**Calculated band gaps of crystals of space group R3m**

Listed below are the calculated band gaps of 9 crystals of space group R3m. The calculations were done with r2SCAN+rVV10 in VASP. Before these calculations, the structures were relaxed with a different method, r2SCAN+D3(BJ). The mean atomic mass in the table is not a result of the calculations. It follows directly from the chemical formula.

| crystal | band gap (eV) | mean atomic mass (u) |
|---|---|---|
| GaS | 1.854 | 50.89 |
| ZrMoS4 | 0.000 | 52.57 |
| TiWS4 | 0.000 | 59.99 |
| HfMoS4 | 0.000 | 67.11 |
| GaSe | 1.401 | 74.35 |
| GaTe | 0.583 | 98.66 |
| BiAsTeSe2 | 0.523 | 113.89 |
| WTeS | 0.740 | 114.50 |
| ReTeS | 0.000 | 115.29 |

We find no clear connection between the band gap and the mean atomic mass for these crystals.